### Calculated density, volume per atom and minimum direct gap of crystals of space group P6_3/mmc

We calculated the density, volume per atom and minimum direct gap of 14 crystals of space group P6_3/mmc with PBEsol in GPAW, and the table summarizes the results. The mean atomic mass is included for reference. It is fixed by the formula, not computed.

```
crystal,mean atomic mass (u),density (g/cm³),volume per atom (Å³),minimum direct gap (eV)
AlN,20.5,3.457,9.84,3.283
SrReH9,25.7,4.882,8.75,3.427
MgCl2,31.7,2.065,25.51,3.849
SrLiP,41.8,3.202,21.70,1.410
LuAlO3,50.0,7.324,11.33,3.726
KLaO2,52.5,4.009,21.75,1.436
AlBiO3,56.8,7.353,12.82,1.479
WN2,70.6,12.476,9.40,1.761
KNbSe2,72.5,5.447,22.10,1.236
SrAgP,75.5,5.544,22.61,0.191
Cs3AgO,104.5,4.498,38.59,1.534
RbYTe2,107.4,4.980,35.81,2.022
SnTe,123.2,5.252,38.94,0.327
Cs3AuTe,144.7,3.966,60.57,1.992
```

The volume per atom and the mean atomic mass tend to go together in this table: a larger volume per atom usually comes with a higher mean atomic mass. The trend does not hold for MgCl2 and WN2. The volume per atom is 25.51 Å³ for MgCl2 and 9.40 Å³ for WN2, while the mean atomic mass is 31.7 u and 70.6 u respectively, so the mean atomic mass of MgCl2 is lower. The volume per atom ranges from 8.75 Å³ for SrReH9 to 60.57 Å³ for Cs3AuTe. If we separate out the 3 crystals that contain tellurium, their mean volume per atom comes to 45.11 Å³, against 18.58 Å³ for the rest.